### Maximum atomic spin moment and density of states near the Fermi level of films with (100) faces

For 11 films with (100) faces, I computed the maximum atomic spin moment and density of states near the Fermi level with VASP at the r2SCAN level, and the results are collected in the following table. All structures had first been relaxed using PBEsol.

| crystal | crystal structure | film | max. spin moment of an atom (μB) | DOS within 0.2 eV of the Fermi level (states/eV per atom) |
|---|---|---|---|---|
| TaVN(100) | P4/nmm | 6.1 Å | 1.56 | 0.48 |
| TiVO4(100) | Cmmm | 9.7 Å | 1.06 | 0.20 |
| Fe2Ni5(100) | C2/m | 15.0 Å | 3.02 | 0.93 |
| CaCo2P2(100) | I4/mmm | 7.6 Å | 0.00 | 0.48 |
| CeAgSb2(100) | P4/nmm | 4.4 Å | 0.99 | 0.37 |
| Co2C(100) | Pnnm | 4.3 Å | 1.29 | 0.44 |
| Hf3TiTa2Si4(100) | – | 14 Å, Ti at the surface | 0.49 | 0.53 |
| CoCu(100) | C2/m | 4.0 Å | 1.85 | 0.78 |
| Mn2Sb(100) | P4/nmm | 3.9 Å | 3.78 | 0.54 |
| MnFe6(100) | C2/m | 13.1 Å | 2.93 | 0.77 |
| CoPd(100) | Pmmn | 7.9 Å | 2.22 | 0.86 |

The density of states near the Fermi level is highest for Fe2Ni5(100) and lowest for TiVO4(100), with values of 0.93 states/eV per atom and 0.20 states/eV per atom. Where one crystal has a higher density of states near the Fermi level than another, its maximum atomic spin moment is in most cases larger too. The tendency does not hold for CaCo2P2(100) and TiVO4(100). The density of states near the Fermi level is 0.48 states/eV per atom for CaCo2P2(100) and 0.20 states/eV per atom for TiVO4(100), so it is higher for CaCo2P2(100), whereas the maximum atomic spin moment of CaCo2P2(100) (0.00 μB) is smaller than that of TiVO4(100) (1.06 μB).